For 13 crystals of space group C2/m, the table gives the formation energy, density and mean nearest-neighbour distance as we calculate them with SevenNet-l3i5, using SevenNet. Unlike the other columns, the mean atomic mass follows directly from the formula.

| crystal | mean atomic mass (u) | formation energy (eV/atom) | density (g/cm³) | mean nearest-neighbour distance (Å) |
|---|---|---|---|---|
| Sc2Si2O7 | 23.46 | −3.16 | 3.29 | 1.7241 |
| Zr2SiGeO8 | 34.26 | −2.58 | 5.14 | 1.8878 |
| HfGe3O8 | 43.70 | −2.04 | 6.94 | 1.9315 |
| HfTiGe2O8 | 41.63 | −2.42 | 6.46 | 1.9430 |
| RbTaO3 | 62.88 | −2.63 | 6.05 | 2.1055 |
| Mg5Zn2O7 | 26.02 | −2.31 | 4.41 | 2.1228 |
| Sc5In2N7 | 39.46 | −1.30 | 5.47 | 2.2614 |
| TiNb3S8 | 48.59 | −0.93 | 3.94 | 2.4343 |
| HfSi3Se8 | 74.54 | −0.39 | 5.45 | 2.4579 |
| Ta2Nb3P5 | 79.55 | −0.70 | 8.10 | 2.4950 |
| Ca4TaPS8 | 44.91 | −1.26 | 3.31 | 2.4973 |
| FeRu5Sn6 | 106.12 | −0.09 | 8.98 | 2.6536 |
| SnPb5Se2S4 | 120.07 | −0.52 | 7.19 | 2.9989 |

SnPb5Se2S4 has the largest mean nearest-neighbour distance in the table, 2.9989 Å, and Sc2Si2O7 has the smallest mean nearest-neighbour distance, 1.7241 Å. Sorting the rows by formation energy shows that the mean nearest-neighbour distance mostly grows along with it, so a higher formation energy tends to mean a larger mean nearest-neighbour distance.

The tendency does not hold for HfGe3O8 and RbTaO3. Although HfGe3O8 has the higher formation energy of the two, −2.04 eV/atom against −2.63 eV/atom, its mean nearest-neighbour distance of 1.9315 Å is smaller than the 2.1055 Å of RbTaO3. The comparison of HfSi3Se8 with Ca4TaPS8 gives a further exception. Although HfSi3Se8 has the higher formation energy, with −0.39 eV/atom against −1.26 eV/atom, its mean nearest-neighbour distance (2.4579 Å) is smaller than the value for Ca4TaPS8 (2.4973 Å).